The following table presents calculated values of the maximum atomic spin moment, change in volume per atom, distance to the site's neighbours and density of states near the Fermi level for 8 point defects in crystals that contain tantalum. The calculations were performed in VASP with PBEsol.

```json
[
  {"crystal": "TaFeB", "crystal structure": "P-62m", "defect": "P-doped, cell of 27 atoms", "max. spin moment of an atom (μB)": 0.0, "change in volume (%)": 1.976, "mean distance to neighbours (Å)": 2.258, "DOS within 0.4 eV of the Fermi level (states/eV per atom)": 0.575},
  {"crystal": "TaCo6W", "crystal structure": "P-6m2", "defect": "16.7% Pt", "max. spin moment of an atom (μB)": 0.5, "change in volume (%)": 6.601, "mean distance to neighbours (Å)": 2.587, "DOS within 0.4 eV of the Fermi level (states/eV per atom)": 0.784},
  {"crystal": "TaCrC2", "crystal structure": "R-3m", "defect": "25% Mn", "max. spin moment of an atom (μB)": 2.0, "change in volume (%)": -0.481, "mean distance to neighbours (Å)": 2.083, "DOS within 0.4 eV of the Fermi level (states/eV per atom)": 0.514},
  {"crystal": "TaVBe2B2", "crystal structure": "P-6m2", "defect": "Mn-doped, cell of 24 atoms", "max. spin moment of an atom (μB)": 1.2, "change in volume (%)": -0.750, "mean distance to neighbours (Å)": 2.332, "DOS within 0.4 eV of the Fermi level (states/eV per atom)": 0.259},
  {"crystal": "TaAlCo2", "crystal structure": "P4/mmm", "defect": "25% Cu", "max. spin moment of an atom (μB)": 0.1, "change in volume (%)": 2.177, "mean distance to neighbours (Å)": 2.684, "DOS within 0.4 eV of the Fermi level (states/eV per atom)": 0.730},
  {"crystal": "CaTaFe4", "crystal structure": "F-43m", "defect": "Hf-doped, cell of 24 atoms", "max. spin moment of an atom (μB)": 1.7, "change in volume (%)": 0.690, "mean distance to neighbours (Å)": 2.912, "DOS within 0.4 eV of the Fermi level (states/eV per atom)": 0.829},
  {"crystal": "TaCo4W", "crystal structure": "P-6m2", "defect": "4.17% Fe", "max. spin moment of an atom (μB)": 1.2, "change in volume (%)": 0.136, "mean distance to neighbours (Å)": 2.323, "DOS within 0.4 eV of the Fermi level (states/eV per atom)": 1.426},
  {"crystal": "Ta2NbC3", "crystal structure": "P-3m1", "defect": "Mn-doped, cell of 24 atoms", "max. spin moment of an atom (μB)": 2.0, "change in volume (%)": -1.442, "mean distance to neighbours (Å)": 2.165, "DOS within 0.4 eV of the Fermi level (states/eV per atom)": 0.384}
]
```

Separating the 3 crystals that contain cobalt from the remainder gives mean values of the maximum atomic spin moment of 0.6 μB and 1.4 μB, respectively. In most cases, a larger maximum atomic spin moment is accompanied by a smaller change in volume per atom. TaCo6W with 16.7% Pt departs from this tendency: its maximum atomic spin moment is larger than that of P-doped TaFeB (0.5 μB against 0.0 μB), yet its change in volume per atom is larger (6.601 % against 1.976 %).